Calculated with SevenNet-l3i5 in SevenNet, the minimum optical phonon frequency and maximum zone-centre phonon frequency without LO shift of 14 crystals of space group Pmm2 that contain tin are collected in the table below. The mean atomic mass is not a calculated result but follows from the formula.

\begin{tabular}{lrrr}
\hline
crystal & min. optical phonon at Γ (cm⁻¹) & max. phonon at Γ, no LO shift (cm⁻¹) & mean atomic mass (u) \\
\hline
CuAg5Sn2 & 39 & 138.22 & 105 \\
NiAg2Sn & 56 & 177.14 & 98 \\
Sn8Te3Se3S2 & -85 & 215.70 & 102 \\
Ge7Sn & 56 & 226.53 & 78 \\
Si4Ge3Sn & 79 & 343.20 & 56 \\
SnPbBi2O6 & -160 & 594.34 & 84 \\
Ca2NbSnO6 & -50 & 628.70 & 39 \\
BaSn2PbO6 & 35 & 633.17 & 68 \\
ZrSn2Pb3O9 & -58 & 668.93 & 73 \\
HfSnPb2O6 & -55 & 688.78 & 81 \\
BaCaSn2O6 & -124 & 714.94 & 51 \\
BaSrTiSnO6 & 72 & 729.17 & 49 \\
Ti2SnPb3O9 & 42 & 767.66 & 65 \\
TiGe2SnO6 & -132 & 877.02 & 41 \\
\hline
\end{tabular}

With 877.02 cm⁻¹, TiGe2SnO6 has the highest maximum zone-centre phonon frequency without LO shift listed, while CuAg5Sn2 has the lowest at 138.22 cm⁻¹. Maximum zone-centre phonon frequency without LO shift and mean atomic mass tend to move in opposite directions here: a higher mean atomic mass mostly comes with a lower maximum zone-centre phonon frequency without LO shift. Against the tendency, HfSnPb2O6 has a higher mean atomic mass than Si4Ge3Sn (81 u against 56 u) and still a maximum zone-centre phonon frequency without LO shift that is higher, 688.78 cm⁻¹ against 343.20 cm⁻¹. Averaged over the 9 crystals that contain oxygen, the maximum zone-centre phonon frequency without LO shift is 700.30 cm⁻¹. For the rest it is 220.16 cm⁻¹. As is usual for phonon tables, imaginary frequencies appear with a negative sign. A structure with such a frequency is not stable in this form.